# Crystals that contain titanium: calculated density and volume per atom

The density and volume per atom shown in the table for 8 crystals that contain titanium are not measured but computed, using SevenNet-0 as implemented in SevenNet 0.13.0. Unlike the other columns, the mean atomic mass is not computed from the calculations. It is fixed by the formula alone.

| crystal | structure | density (g/cm³) | mean atomic mass (u) | volume per atom (Å³) |
|---|---|---|---|---|
| TiW2 | I4/mmm | 14.442 | 138.5 | 15.926 |
| TiNi8Si6Ge | R3 | 6.647 | 47.4 | 11.844 |
| Ti3Co2NiSi3 | Amm2 | 5.728 | 44.9 | 13.028 |
| TiAl2Ru | F-43m | 5.715 | 50.7 | 14.739 |
| BaTi2SnO7 | Imma | 5.458 | 42.2 | 12.828 |
| TiSi | rock salt | 3.802 | 38.0 | 16.587 |
| KScTi2O6 | Amm2 | 3.739 | 27.6 | 12.247 |
| CaTi4O8 | R-3m | 3.421 | 27.7 | 13.426 |

The table suggests that the mean atomic mass follows the density in the same direction, so that a higher density generally goes along with a higher mean atomic mass. Compare TiNi8Si6Ge with TiAl2Ru: TiNi8Si6Ge has the higher density, 6.647 g/cm³ against 5.715 g/cm³, while its mean atomic mass of 47.4 u is lower than the 50.7 u of TiAl2Ru. TiAl2Ru is the less dense of the two even though its atoms are heavier. The reason is that they take up more room, with a volume per atom of 14.739 Å³ against 11.844 Å³ for TiNi8Si6Ge. Since density is the mean atomic mass divided by the volume per atom, the extra volume more than cancels the extra mass. Of all the crystals in the table, TiW2 has the highest density, at 14.442 g/cm³, whereas CaTi4O8 has the lowest density, at 3.421 g/cm³.